# Calculated basal-plane Drude plasma energy and elastic constant C12 of crystals of space group P4/mmm

This table lists 8 crystals of space group P4/mmm with their basal-plane Drude plasma energy and elastic constant C12. All values were calculated with PBEsol in VASP.

| crystal | basal-plane Drude plasma energy (eV) | C12 (GPa) |
|---|---|---|
| NbIrRu2 | 7.29 | 243.3 |
| TaCoRu2 | 6.62 | 224.8 |
| NiAgRu2 | 7.12 | 216.8 |
| NbVMo2 | 8.05 | 213.9 |
| Ta3GaRu2 | 4.75 | 108.2 |
| Nb3AlRu2 | 5.01 | 102.4 |
| ZrAl | 5.66 | 83.1 |
| Y2Sc2O | 3.45 | 40.4 |

On the whole, basal-plane Drude plasma energy follows elastic constant C12: where the elastic constant C12 is higher, the basal-plane Drude plasma energy tends to be higher. Not every pair follows this. TaCoRu2 has a higher elastic constant C12 than NbVMo2, 224.8 GPa against 213.9 GPa, yet its basal-plane Drude plasma energy is lower: 6.62 eV against 8.05 eV. The highest basal-plane Drude plasma energy in the table belongs to NbVMo2, at 8.05 eV, and the lowest to Y2Sc2O, at 3.45 eV.